Using VASP and HSE06, the maximum gap near the Fermi level and maximum atomic spin moment were calculated for 10 point defects in crystals that contain zinc, as listed in the table below. The structures used here come from an earlier relaxation with PBE.

| crystal | crystal structure | defect | max. gap near the Fermi level (eV) | max. spin moment of an atom (μB) |
|---|---|---|---|---|
| ZnBeSe2 | P3m1 | Br-doped, cell of 36 atoms | 2.78 | 0.05 |
| ZnCdTeSe | P3m1 | Cd-on-Te antisite, cell of 36 atoms | 1.24 | 0.11 |
| ZnRh2O4 | spinel | Rh vacancy, cell of 55 atoms | 1.44 | 0.11 |
| Zn2Al3GaO8 | R-3m | Zn-on-Al antisite, cell of 28 atoms | 3.80 | 0.17 |
| MgZnSeS | P3m1 | H interstitial, cell of 37 atoms | 1.60 | 0.19 |
| Zn2SeS | P3m1 | As-doped, +1% biaxial strain in the (0001) plane, cell of 36 atoms | 1.93 | 0.22 |
| ZnSe | wurtzite | Sb-doped, +2% biaxial strain in the (0001) plane, cell of 36 atoms | 1.30 | 0.24 |
| MgZn3O4 | P3m1 | Mg vacancy, cell of 31 atoms | 1.86 | 0.47 |
| MgZnO2 | Pm | 12.5% N | 1.33 | 0.62 |
| ZnCdTe2 | R3m | 25% Mn | 1.48 | 4.47 |

The largest maximum gap near the Fermi level belongs to the Zn-on-Al antisite in Zn2Al3GaO8, and the smallest to the Cd-on-Te antisite in ZnCdTeSe. The maximum atomic spin moment does not follow the maximum gap near the Fermi level in any clear way here.